This table gives calculated values of band gap and volume per atom for 7 crystals that contain iodine. The calculations were done with r2SCAN in VASP. Unlike the other columns, the mean atomic mass is simply worked out from the formula of each crystal.

\begin{tabular}{lrrr}
\hline
crystal & band gap (eV) & mean atomic mass (u) & volume per atom (Å³) \\
\hline
CsAsI4 (Cmmm) & 1.2 & 119.24 & 50.4 \\
Cs2KInI6 (Fm-3m) & 1.7 & 118.11 & 48.8 \\
TaI4 (P4/mcc) & 0.0 & 137.71 & 45.7 \\
Cs3As2I9 (P-3m1) & 1.5 & 120.76 & 43.7 \\
Ca2AsI (P3m1) & 2.3 & 70.49 & 34.5 \\
La10Sn6ICl (P-31m) & 0.0 & 125.76 & 32.1 \\
Ta2I (C2/m) & 0.0 & 162.93 & 21.5 \\
\hline
\end{tabular}

The mean atomic mass and the band gap tend to move in opposite directions in this table, although not without exception. Compared with CsAsI4, Cs3As2I9 has the higher mean atomic mass (120.76 u against 119.24 u), yet its band gap of 1.5 eV is larger than the 1.2 eV of CsAsI4. If we pick out the 3 crystals that contain arsenic, their average band gap is 1.7 eV. For the others, it is 0.4 eV.